Calculations with r2SCAN, performed in VASP 6.6.1, yield the ionisation energy, electron affinity and band gap of the 13 films that contain silver listed below. Before these calculations, the structures were relaxed with PBEsol.

| crystal | crystal structure | film | ionisation energy (eV) | electron affinity (eV) | band gap (eV) |
|---|---|---|---|---|---|
| AgAuSe2(010) | – | 8 Å, Ag at the surface | 4.559 | 4.28 | 0.278 |
| CoAgO2(11-20) | R-3m | 5.7 Å | 4.788 | 4.28 | 0.505 |
| AgAsPI(110) | Pmm2 | 5.5 Å | 4.897 | 4.35 | 0.546 |
| YAgTe2(100) | P-42_1m | 3.5 Å | 5.203 | 4.06 | 1.139 |
| AgAsO2(001) | C2 | 6.3 Å | 5.233 | 2.64 | 2.595 |
| NaAgCl2(110) | P4/mmm | 11.0 Å | 5.237 | 3.19 | 2.045 |
| Ag8SeO3(111) | – | 11 Å, Se at the surface | 5.246 | 4.37 | 0.880 |
| TaAgO3(11-20) | R-3c | 10.9 Å | 5.748 | 3.52 | 2.228 |
| Ag2GeS3(100) | Cmc2_1 | 11.7 Å | 5.783 | 4.34 | 1.440 |
| AgBr(11-20) | wurtzite | 4.4 Å | 6.055 | 3.51 | 2.544 |
| AgGaS2(110) | I-42d | 10.0 Å | 6.168 | 4.07 | 2.101 |
| LiAgCl2(11-20) | R3m | 6.0 Å | 6.648 | 3.29 | 3.361 |
| AgIO4(100) | I-42m | 7.8 Å | 6.728 | 6.23 | 0.496 |

The band gap ranges from 0.278 eV for AgAuSe2(010) to 3.361 eV for LiAgCl2(11-20). A larger electron affinity goes, as a rule, with a smaller band gap. A counterexample is provided by Ag8SeO3(111) and AgAuSe2(010). The electron affinity is 4.37 eV for Ag8SeO3(111) and 4.28 eV for AgAuSe2(010), so that of Ag8SeO3(111) is larger. The band gap is 0.880 eV for Ag8SeO3(111) and 0.278 eV for AgAuSe2(010), so that of Ag8SeO3(111) is larger.